This report covers 17 films with (11-20) faces. Their mean nearest-neighbour distance and surface energy were obtained from PET-OMat-S calculations carried out with UPET.

```
crystal             crystal structure    film  mean nearest-neighbour distance (Å)  surface energy (J/m²)
SiC(11-20)                       R-3m   9.3 Å                                1.702                  2.540
NiPt(11-20)                   WC type   9.4 Å                                2.582                  2.173
BP(11-20)                    wurtzite   4.7 Å                                1.900                  1.698
CoPdO2(11-20)                    R-3m   4.3 Å                                1.903                  1.255
SrBiSbO6(11-20)                  P312  10.9 Å                                2.066                  1.023
ZnSnN2(11-20)                    P3m1   3.4 Å                                1.952                  0.943
Al2AsP(11-20)                     R3m  17.9 Å                                2.393                  0.766
Al2InP3(11-20)                   P3m1   7.9 Å                                2.381                  0.720
SrMoSnO6(11-20)                  P312   5.3 Å                                1.934                  0.628
AlInAs2(11-20)                    R3m   6.2 Å                                2.513                  0.561
In2AsP(11-20)                     R3m   6.3 Å                                2.591                  0.531
Bi(11-20)                        R-3m   6.9 Å                                2.982                  0.518
CdSiTeC(11-20)                   P3m1   5.8 Å                                2.089                  0.354
MgZnCdTe3(11-20)                 P3m1   6.8 Å                                2.718                  0.247
Mg2Zn2HgTe5(11-20)                R3m   6.8 Å                                2.701                  0.236
Cd5Te4S(11-20)                    R3m   4.5 Å                                2.701                  0.146
Hg5Te2S3(11-20)                   R3m   4.4 Å                                2.548                  0.037
```

Sorted from the largest mean nearest-neighbour distance to the smallest mean nearest-neighbour distance, the list starts with Bi(11-20) at 2.982 Å and ends with SiC(11-20) at 1.702 Å. If you compare two crystals from the table, the one with the higher surface energy usually has the smaller mean nearest-neighbour distance. Compare NiPt(11-20) with SrMoSnO6(11-20). Although NiPt(11-20) has a higher surface energy (2.173 J/m² versus 0.628 J/m²), its mean nearest-neighbour distance is larger (2.582 Å versus 1.934 Å).